**Densities of states near the Fermi level of crystals of three elements from calculation**

Using ABINIT, we computed the densities of states near the Fermi level of 10 crystals of three elements at the PBE level. The results are listed in the table. The structures entering the calculations were taken from an earlier relaxation with PBEsol. The mean atomic mass is included for reference and is fixed by the formula, independent of the calculations.

\begin{tabular}{lrrr}
\hline
crystal & structure & DOS within 0.2 eV of the Fermi level (states/eV per atom) & mean atomic mass (u) \\
\hline
TiWB3 & Cmcm & 0.37 & 52.8 \\
AgPbB & P6\_3/mmc & 0.21 & 108.6 \\
WMo2N3 & P-6m2 & 0.55 & 69.6 \\
Si4Ge5Pb & R3m & 0.13 & 68.3 \\
VSiC2 & P6\_3mc & 0.50 & 25.8 \\
Zr4AlCd & P-6m2 & 0.85 & 84.0 \\
Si4Ge5Sn & R3m & 0.06 & 59.4 \\
HfTiSi2 & Pmc2\_1 & 0.27 & 70.6 \\
HfTiN2 & P-6m2 & 0.27 & 63.6 \\
TaSi4C5 & R3m & 0.24 & 35.3 \\
\hline
\end{tabular}

Across the crystals listed, the mean atomic mass gives no reliable indication of the density of states near the Fermi level. Separating the 5 crystals that contain silicon from the rest gives mean values of the density of states near the Fermi level of 0.24 states/eV per atom and 0.45 states/eV per atom, respectively. The mean atomic mass of WMo2N3 (69.6 u) is close to that of Si4Ge5Pb (68.3 u), while the density of states near the Fermi level of WMo2N3 (0.55 states/eV per atom) departs clearly from that of Si4Ge5Pb (0.13 states/eV per atom).